A table of mean nearest-neighbour distance and surface energy for films with (11-20) faces

Using UPET 0.3.1 with PET-OMAD-S, the mean nearest-neighbour distance and surface energy of 6 films with (11-20) faces were calculated, and they are listed in the following table.

| crystal | crystal structure | film | mean nearest-neighbour distance (Å) | surface energy (J/m²) |
|---|---|---|---|---|
| Al3GaPN3(11-20) | P3m1 | 5.0 Å | 1.91 | 1.31 |
| WN(11-20) | WC type | 4.3 Å | 2.08 | 2.23 |
| NaMoO2(11-20) | R-3m | 7.1 Å | 2.10 | 1.11 |
| SiGe6C(11-20) | P3m1 | 5.7 Å | 2.23 | 0.79 |
| LiCuBrCl(11-20) | P3m1 | 3.9 Å | 2.27 | 0.12 |
| CdSe(11-20) | wurtzite | 4.3 Å | 2.56 | 0.28 |

The highest surface energy belongs to WN(11-20), at 2.23 J/m², while LiCuBrCl(11-20) has the lowest, at 0.12 J/m². The surface energy and the mean nearest-neighbour distance tend to move in opposite directions: a higher surface energy usually goes with a smaller mean nearest-neighbour distance. An exception is WN(11-20), whose surface energy of 2.23 J/m² is higher than that of Al3GaPN3(11-20) (1.31 J/m²), while its mean nearest-neighbour distance, 2.08 Å, is larger than that of Al3GaPN3(11-20), 1.91 Å.